Listed below are the band gaps of 7 crystals of space group Imm2 that contain phosphorus, as calculated using PBEsol and the SIESTA code. Structural relaxation had been carried out beforehand using PBE. The mean atomic mass is not a calculated quantity but follows directly from the chemical formula.

| crystal | mean atomic mass (u) | band gap (eV) |
|---|---|---|
| Al5SbAs3P | 51.24 | 1.06 |
| Ga3As2P | 65.00 | 0.65 |
| In5AsP4 | 77.29 | 0.23 |
| Ga2In3As2P3 | 72.67 | 0.17 |
| TaNbP2 | 83.95 | 0.00 |
| TaNbAsP | 94.94 | 0.00 |
| Ta2AsP | 116.95 | 0.00 |

Averaged over the 3 crystals that contain tantalum, the band gap is 0.00 eV, and over the others 0.53 eV. For most of the crystals, a higher mean atomic mass goes together with a smaller band gap. An exception is In5AsP4: its mean atomic mass (77.29 u) is higher than that of Ga2In3As2P3 (72.67 u), yet its band gap (0.23 eV) is larger than that of Ga2In3As2P3 (0.17 eV).